The table lists the maximum shift of a host atom, density of states near the Fermi level and outward shift of the neighbours of 13 point defects in crystals that contain vanadium, calculated with r2SCAN in VASP.

```
crystal      crystal structure                                      defect  max. shift of a host atom (Å)  DOS within 0.4 eV of the Fermi level (states/eV per atom)  mean outward shift of neighbours (Å)
VB2                     P6/mmm                 V vacancy, cell of 23 atoms                           0.03                                                       0.31                                -0.030
Nb2VN3                     R32          V-on-Nb antisite, cell of 24 atoms                           0.04                                                       0.18                                -0.035
VIr3                    I4/mmm  Ir vacancy (site 1 of 2), cell of 31 atoms                           0.06                                                       0.81                                -0.031
V2H                   I4_1/amd                 H vacancy, cell of 23 atoms                           0.09                                                       0.73                                -0.092
TaNbVC3                   P3m1          V-on-Nb antisite, cell of 24 atoms                           0.12                                                       0.41                                -0.045
Ti5V3Si8                  Cmmm  Ti vacancy (site 1 of 3), cell of 31 atoms                           0.13                                                       0.63                                -0.047
Ta2VC3                   P-3m1                Ta vacancy, cell of 23 atoms                           0.15                                                       0.32                                 0.030
Ta2NbVC4                  Pmm2                 V vacancy, cell of 31 atoms                           0.16                                                       0.35                                 0.052
HfV2               cubic Laves          Hf-on-V antisite, cell of 24 atoms                           0.21                                                       1.81                                 0.186
HfTiVN3                   P3m1                Hf vacancy, cell of 23 atoms                           0.22                                                       0.39                                 0.052
Ti2Ta2NbVC6               Amm2   C vacancy (site 5 of 6), cell of 23 atoms                           0.23                                                       0.39                                 0.122
TaNb2VO8                  Cmm2  Nb vacancy (site 2 of 2), cell of 23 atoms                           0.40                                                       0.20                                 0.210
VTlAgF6                  F-43m                 V vacancy, cell of 35 atoms                           0.78                                                       0.67                                 0.318
```

For these crystals, the maximum shift of a host atom gives no clear indication of the density of states near the Fermi level. For the 5 crystals that contain niobium, the density of states near the Fermi level averages 0.31 states/eV per atom, compared with 0.71 states/eV per atom for all others. In the table, the Hf-on-V antisite in HfV2 has the highest density of states near the Fermi level, at 1.81 states/eV per atom, and the V-on-Nb antisite in Nb2VN3 has the lowest density of states near the Fermi level, at 0.18 states/eV per atom.